Point defects in crystals that contain indium, calculated defect formation energy and maximum shift of a host atom

The table below lists the defect formation energy and maximum shift of a host atom of 13 point defects in crystals that contain indium, all calculated with PET-OMat-S in UPET.

```
crystal     crystal structure                                                       defect  defect formation energy (eV)  max. shift of a host atom (Å)
Al2GaInO6                  R3                          Ga-on-In antisite, cell of 40 atoms                         -0.73                            0.2
InAlSb2                  P3m1  Al-on-Sb antisite (next to 1 Al and 3 In), cell of 36 atoms                          1.62                            0.2
GaInSb2                 P-4m2                                 Sb vacancy, cell of 31 atoms                          1.95                            0.7
Sr2TaInO6                C2/m                            Li interstitial, cell of 31 atoms                          0.85                            0.5
GaIn3Cu4O8              P-3m1                   Cu vacancy (site 2 of 2), cell of 47 atoms                          0.96                            0.1
GaInAsP                  Pmm2                   P vacancy (next to 4 Ga), cell of 23 atoms                          2.54                            0.9
Cr4InAgSe8              F-43m                          Ag-on-Cr antisite, cell of 28 atoms                          1.80                            0.2
GaInAs2                   R3m         As vacancy (next to 1 Ga and 3 In), cell of 27 atoms                          1.73                            0.4
GaIn2SbAs2               P3m1         In vacancy (next to 3 As and 1 Sb), cell of 23 atoms                          2.31                            0.4
InSb                     Cmcm            Sb-on-In antisite (site 1 of 2), cell of 24 atoms                          0.25                            0.2
InCuO2               P6_3/mmc                                 Cu vacancy, cell of 31 atoms                          1.00                            0.1
In4SbAsP2                  Pm                           P-on-As antisite, cell of 32 atoms                          0.05                            0.1
AlGaIn2P4                P3m1                            Ga interstitial, cell of 33 atoms                          1.98                            2.8
```

Taken across the table, the crystals with the higher defect formation energy mostly show the larger maximum shift of a host atom too. It does not hold for the Ag-on-Cr antisite in Cr4InAgSe8 against the Li interstitial in Sr2TaInO6: defect formation energy 1.80 eV against 0.85 eV, but maximum shift of a host atom 0.2 Å against 0.5 Å, so the maximum shift of a host atom of the Ag-on-Cr antisite in Cr4InAgSe8 is smaller.

The energies listed are for neutral defects, referenced to the pure elements for the atoms added or removed.